## Band gaps of crystals of space group P2_1

VASP calculations with SCAN provided the band gaps of the 10 crystals of space group P2_1 in the table. Before these calculations, the structures had been relaxed with PBE. The mean atomic mass is not a result of the calculations. It follows from the chemical formula.

```
crystal     band gap (eV)  mean atomic mass (u)
Co2SiGe              0.00                    55
NiPdSiGe             0.00                    66
FeWSn2               0.00                   119
TaVO4                1.25                    49
Hf2S3O               1.57                    78
SnSiO4               3.03                    35
ZnTl2I2Cl2           3.73                   114
ZnTl2ICl3            3.89                   101
ZnTl2Cl4             4.31                    88
SiCO4                6.50                    17
```

No clear relation between the band gap and the mean atomic mass is apparent in the table. The 3 crystals in the table that contain chlorine differ in mean band gap from the others: 3.98 eV compared with 1.76 eV. Some of the crystals considered exist only on paper, and calculations of this type do not show whether all of them can be produced.